### Calculated Fermi velocity and density of states near the Fermi level for crystals of space group R-3m

The Fermi velocity and density of states near the Fermi level shown here were calculated for 6 crystals of space group R-3m with GPAW at the SCAN level. The calculations start from structures that had already been relaxed with r2SCAN. Mean atomic mass follows from the formula alone and is not a result of the calculations.

```
crystal  mean Fermi velocity (×10⁵ m/s)  mean atomic mass (u)  DOS within 0.2 eV of the Fermi level (states/eV per atom)
AlAu                             11.202                111.98                                                        0.3
TiCd                              2.933                 80.14                                                        0.8
AlAg                              9.308                 67.43                                                        0.3
AlPd                             10.158                 66.70                                                        0.3
Mo2BC                             4.149                 53.68                                                        0.4
AlCu                              8.963                 45.26                                                        0.3
```

Density of states near the Fermi level and Fermi velocity mostly change in opposite directions, with higher densities of states near the Fermi level going along with lower Fermi velocities. No crystal in the table exceeds the Fermi velocity of AlAu, 11.202 ×10⁵ m/s, and none falls below that of TiCd, 2.933 ×10⁵ m/s.